This exercise uses calculated data for 12 crystals of three elements. The table gives formation energy, volume per atom and density of states near the Fermi level, obtained with r2SCAN in VASP 6.6.1. One column is not a calculated result. The mean atomic mass follows from the formula of each crystal.

| crystal | mean atomic mass (u) | formation energy (eV/atom) | volume per atom (Å³) | DOS within 0.2 eV of the Fermi level (states/eV per atom) |
|---|---|---|---|---|
| Li2InPb (P6_3/mmc) | 84.0 | -0.19 | 24.8 | 0.419 |
| Li3MgIn4 (P-4m2) | 63.1 | -0.25 | 21.1 | 0.332 |
| CaCu2Sn2 (P4/nmm) | 80.9 | -0.31 | 21.0 | 0.382 |
| ZrNi2Sn (Heusler) | 81.8 | -0.51 | 15.4 | 0.543 |
| Al4CuRu (I422) | 45.4 | -0.33 | 15.1 | 0.461 |
| Sc2GaC2 (I4/mmm) | 36.7 | -0.53 | 13.8 | 0.380 |
| LiPd2Ge (Heusler) | 73.1 | -0.60 | 13.7 | 0.421 |
| TiZn2Co (Heusler) | 59.4 | -0.09 | 13.0 | 0.540 |
| ZrSiC2 (Pmm2) | 35.8 | 0.37 | 12.6 | 0.359 |
| NbOsO4 (Cmmm) | 57.9 | -1.89 | 11.4 | 0.495 |
| Ta2WN3 (P-6) | 98.0 | -0.90 | 11.3 | 0.365 |
| HfW3N4 (C2/m) | 98.3 | -0.61 | 10.5 | 0.368 |

Plotting the density of states near the Fermi level against the formation energy would give a scattered picture. In this table the two show no clear connection. For ZrNi2Sn the density of states near the Fermi level is 0.543 states/eV per atom, the highest value in the table. For Li3MgIn4 it is 0.332 states/eV per atom, the lowest value.